Calculations with PET-OMat-S in UPET 0.3.1 gave the Poisson's ratio, volume per atom and transverse speed of sound of 13 crystals of four elements, which are collected in the table.

```
crystal             Poisson's ratio  volume per atom (Å³)  transverse speed of sound (km/s)
Ti3Co3SiGe2 (P-6)            0.2937                 13.52                              3.45
MnNiB2P2 (Pm)                0.2646                 10.69                              4.10
CdPbTeSe (R3m)               0.3447                 29.31                              1.46
Al2GaTe2S2 (Pm)              0.2573                 26.50                              1.88
Ni2CuAg3Sn2 (Amm2)           0.3777                 16.36                              1.69
Mg2Cu2SnSb (P-4m2)           0.2888                 20.11                              2.39
HfTiSi2Ge2 (C2)              0.2176                 16.19                              3.40
Ba2TaAlO6 (P4/mmm)           0.2300                 13.24                              3.72
Al2Ni3Cu2Rh (Fmm2)           0.3400                 12.18                              2.75
LiFePO4 (R-3)                0.3689                 11.91                              2.65
CoRuWMo (Pmmm)               0.3282                 14.00                              2.80
ZrTi3Si4Ge4 (C222)           0.2093                 15.81                              3.92
NbWAs2P2 (Cm)                0.2402                 16.88                              3.32
```

The Poisson's ratio ranges from 0.2093 for ZrTi3Si4Ge4 to 0.3777 for Ni2CuAg3Sn2. A higher Poisson's ratio mostly goes together with a lower transverse speed of sound in this table.

One departure from this concerns MnNiB2P2 and HfTiSi2Ge2. Although the Poisson's ratio of MnNiB2P2 is higher, at 0.2646 against 0.2176, its transverse speed of sound is higher, at 4.10 km/s against 3.40 km/s. A further exception concerns CoRuWMo and Al2GaTe2S2. CoRuWMo has the higher Poisson's ratio of the two (0.3282 against 0.2573), yet its transverse speed of sound is higher than that of Al2GaTe2S2 (2.80 km/s against 1.88 km/s). Of the crystals listed, 3 contain germanium. Their mean Poisson's ratio is 0.2402, while that of the others is 0.3040.